# Calculated values of density, mean nearest-neighbour distance and density of states near the Fermi level for crystals of three elements

The table lists 9 crystals of three elements together with their density, mean nearest-neighbour distance and density of states near the Fermi level, calculated with optB88-vdW in CP2K. The mean atomic mass given in the table is not a result of the calculations but follows directly from the chemical formula.

```
crystal  structure  density (g/cm³)  mean nearest-neighbour distance (Å)  mean atomic mass (u)  DOS within 0.2 eV of the Fermi level (states/eV per atom)
YPd2Sn     Heusler             8.76                               2.9586                   105                                                       0.53
LuPd2Sn    Heusler            10.93                               2.9233                   127                                                       0.46
TaNb2P3       Amm2             7.83                               2.5539                    77                                                       0.25
Sc3TlB       Pm-3m             5.69                               2.5303                    70                                                       1.03
ZrWS4         P2/m             5.54                               2.4729                    67                                                       0.59
AlWS4         Cmmm             4.86                               2.3640                    57                                                       0.60
In2PN          R3m             5.36                               2.3068                    69                                                       0.13
TaNbC2        R-3m            11.03                               2.2296                    74                                                       0.34
ScB3N4        Imm2             2.58                               1.5269                    17                                                       0.16
```

Of all crystals listed, YPd2Sn has the largest mean nearest-neighbour distance (2.9586 Å) and ScB3N4 the smallest (1.5269 Å). A higher mean atomic mass goes, as a rule, with a larger mean nearest-neighbour distance. The tendency does not hold for TaNbC2 and ZrWS4. With a mean atomic mass of 74 u, TaNbC2 exceeds ZrWS4 (67 u), but the mean nearest-neighbour distance of TaNbC2, 2.2296 Å, is smaller than that of ZrWS4, 2.4729 Å.